### Crystals of space group P2_1/m: calculated bulk modulus, minimum optical phonon frequency and transverse speed of sound

Listed below are the bulk modulus, minimum optical phonon frequency and transverse speed of sound of 10 crystals of space group P2_1/m, as calculated using MACE-MPA-0 and the MACE 0.3.16 code.

| crystal | bulk modulus (GPa) | min. optical phonon at Γ (cm⁻¹) | transverse speed of sound (km/s) |
|---|---|---|---|
| CoNiCuSn | 145.70 | 86.1 | 2.31 |
| Nb2Cr2CN | 299.72 | 132.7 | 4.29 |
| NiPtSiGe | 145.96 | 76.4 | 2.37 |
| MnMoS3 | 29.06 | 64.9 | 2.21 |
| MnZnPd4 | 137.26 | 57.1 | 2.14 |
| Pd2SiGe | 125.32 | 81.3 | 2.44 |
| Pt2SiGe | 171.08 | 29.9 | 2.10 |
| ZrHfPdP | 151.72 | 76.5 | 2.32 |
| Ni2SiGe | 149.62 | 121.7 | 3.06 |
| Li4H3IO3 | 19.08 | 39.2 | 1.92 |

The minimum optical phonon frequency is highest for Nb2Cr2CN (132.7 cm⁻¹) and lowest for Pt2SiGe (29.9 cm⁻¹). Crystals with a higher transverse speed of sound tend to have a higher minimum optical phonon frequency as well.

One departure from the trend involves NiPtSiGe and CoNiCuSn: NiPtSiGe has the higher transverse speed of sound of the two (2.37 km/s versus 2.31 km/s) but the lower minimum optical phonon frequency (76.4 cm⁻¹ versus 86.1 cm⁻¹). In the series Ni2SiGe 121.7 cm⁻¹, Pd2SiGe 81.3 cm⁻¹, Pt2SiGe 29.9 cm⁻¹, the minimum optical phonon frequency decreases consistently as one element moves down its group.